The table that follows reports the transverse speed of sound and maximum zone-centre phonon frequency without LO shift of 10 crystals that contain tin, each calculated with PBE in the unnamed plane-wave code.

<table>
<tr><th>crystal</th><th>structure</th><th>transverse speed of sound (km/s)</th><th>max. phonon at Γ, no LO shift (cm⁻¹)</th></tr>
<tr><td>Si7SnC8</td><td>Pm</td><td>6.52</td><td>896</td></tr>
<tr><td>SnC7</td><td>P-43m</td><td>6.12</td><td>1153</td></tr>
<tr><td>Si4SnC5</td><td>I-4m2</td><td>6.05</td><td>862</td></tr>
<tr><td>Ca2SnO4</td><td>Pbam</td><td>3.67</td><td>582</td></tr>
<tr><td>MgZnSn4O10</td><td>Amm2</td><td>3.14</td><td>706</td></tr>
<tr><td>La2NiSnO6</td><td>P2_1/c</td><td>2.86</td><td>575</td></tr>
<tr><td>Sn3Te2S</td><td>P-3m1</td><td>2.13</td><td>170</td></tr>
<tr><td>SnPb2Te2Se</td><td>P-3m1</td><td>1.88</td><td>132</td></tr>
<tr><td>Sn3Pb3Te5S</td><td>Pmmm</td><td>1.88</td><td>143</td></tr>
<tr><td>Hg2SnF6</td><td>P-31m</td><td>1.37</td><td>297</td></tr>
</table>

The transverse speed of sound ranges from 1.37 km/s for Hg2SnF6 up to 6.52 km/s for Si7SnC8. The transverse speed of sound and the maximum zone-centre phonon frequency without LO shift largely move together, so a higher transverse speed of sound mostly comes with a higher maximum zone-centre phonon frequency without LO shift. An exception is SnPb2Te2Se: its transverse speed of sound is higher than that of Hg2SnF6 (1.88 km/s against 1.37 km/s), yet its maximum zone-centre phonon frequency without LO shift is lower (132 cm⁻¹ against 297 cm⁻¹).